In the following table, 7 films that contain aluminium are compared by their electron affinity, ionisation energy and band gap, as calculated with r2SCAN in VASP 6.6.1. For the relaxation of the structures, which was done first, PBE was used.

```
crystal         crystal structure                    film  electron affinity (eV)  ionisation energy (eV)  band gap (eV)
AlAs(11-20)              wurtzite                   6.1 Å                    4.42                     5.7           1.29
ScAlO3(100)                  C2/m                  10.6 Å                    4.34                     7.7           3.33
Al2AsP(11-20)                P3m1                   7.9 Å                    3.81                     5.9           2.13
GaAlSb2(11-20)                R3m                   4.4 Å                    3.80                     5.2           1.40
GaAlN2(11-20)                   –  8 Å, Ga at the surface                    3.45                     5.9           2.47
Sc3AlN4(11-20)               R-3m                   7.8 Å                    2.90                     3.5           0.58
LiAlO2(11-20)                R-3m                   7.1 Å                    2.06                     6.0           3.90
```

Values of the band gap extend from 3.90 eV in the case of LiAlO2(11-20) to 0.58 eV in the case of Sc3AlN4(11-20). Crystals with a higher ionisation energy generally have a larger band gap as well. Against this tendency, the band gap of AlAs(11-20) is smaller than that of GaAlSb2(11-20), 1.29 eV as opposed to 1.40 eV, even though AlAs(11-20) has the higher ionisation energy of the two (5.7 eV as opposed to 5.2 eV). With almost equal ionisation energy values of 5.9 eV and 6.0 eV, Al2AsP(11-20) and LiAlO2(11-20) nevertheless show distinctly different band gap values, 2.13 eV and 3.90 eV.